Crystals of space group I4_1md and their band gap, maximum zone-centre phonon frequency without LO shift, mean nearest-neighbour distance and density

The following table gives the band gap, maximum zone-centre phonon frequency without LO shift, mean nearest-neighbour distance and density for 6 crystals of space group I4_1md. Every entry is the result of an r2SCAN+D3(BJ)-ATM calculation performed with the unnamed plane-wave code.

| crystal | band gap (eV) | max. phonon at Γ, no LO shift (cm⁻¹) | mean nearest-neighbour distance (Å) | density (g/cm³) |
|---|---|---|---|---|
| NaLuSeS | 2.267 | 269 | 2.709 | 5.786 |
| Au2BrCl | 2.058 | 303 | 2.340 | 7.969 |
| HfTiO4 | 2.790 | 819 | 1.967 | 7.034 |
| Au2IBr | 2.176 | 222 | 2.466 | 7.905 |
| TiSnO4 | 2.207 | 787 | 1.968 | 5.692 |
| Au2BrF | 1.149 | 399 | 2.170 | 9.220 |

- The density ranges from 5.692 g/cm³ for TiSnO4 to 9.220 g/cm³ for Au2BrF.
- There is a tendency, though not a strict one, for the density to decrease as the band gap increases.
- Consider HfTiO4 and TiSnO4. The band gap is 2.790 eV for HfTiO4 and 2.207 eV for TiSnO4, so HfTiO4 has the larger band gap. Its density, however, is higher: 7.034 g/cm³, as against 5.692 g/cm³.
- With a band gap of 2.176 eV, Au2IBr is very close to TiSnO4 at 2.207 eV. The density, on the other hand, is 7.905 g/cm³ for Au2IBr and 5.692 g/cm³ for TiSnO4.
- The mean density is 8.365 g/cm³ for the 3 crystals that contain bromine and 6.171 g/cm³ for all the others.